All 13 crystals that contain tantalum in the table were run with PBEsol in the unnamed plane-wave code, and the columns give Young's modulus and bulk modulus.

<table>
<tr><th>crystal</th><th>Young's modulus (GPa)</th><th>bulk modulus (GPa)</th></tr>
<tr><td>Na2LiTaSe3S (Cm)</td><td>9.70</td><td>9</td></tr>
<tr><td>Ta2Nb2CN3 (P3m1)</td><td>520.93</td><td>331</td></tr>
<tr><td>TaW3Mo (Fmm2)</td><td>340.62</td><td>289</td></tr>
<tr><td>TaV2Ge6 (C222)</td><td>272.07</td><td>155</td></tr>
<tr><td>LuTaO4 (Pnc2)</td><td>98.89</td><td>133</td></tr>
<tr><td>Ta2WN3 (Amm2)</td><td>545.97</td><td>377</td></tr>
<tr><td>TiTaGe (I4/mmm)</td><td>109.84</td><td>158</td></tr>
<tr><td>TiTa4Mo5 (P4/mmm)</td><td>175.43</td><td>232</td></tr>
<tr><td>TiTa2NbGe4 (I-4m2)</td><td>159.20</td><td>152</td></tr>
<tr><td>Ta4SeS3N4 (I4mm)</td><td>190.01</td><td>217</td></tr>
<tr><td>TaMo2N3 (P-62m)</td><td>495.18</td><td>370</td></tr>
<tr><td>Zr2TaWN2 (P4mm)</td><td>178.05</td><td>170</td></tr>
<tr><td>TaNbBi2O8 (P2)</td><td>148.02</td><td>130</td></tr>
</table>

By and large, the bulk modulus is higher for crystals whose Young's modulus is higher. Against the tendency, TaV2Ge6 and TiTa4Mo5 stand the other way round in bulk modulus: TaV2Ge6 has the higher Young's modulus (272.07 GPa vs. 175.43 GPa), but a bulk modulus of 155 GPa, which is lower than 232 GPa. Ta2WN3 has the highest bulk modulus here (377 GPa), and Na2LiTaSe3S the lowest (9 GPa). The 5 crystals that contain nitrogen have a mean bulk modulus of 293 GPa, the others one of 157 GPa.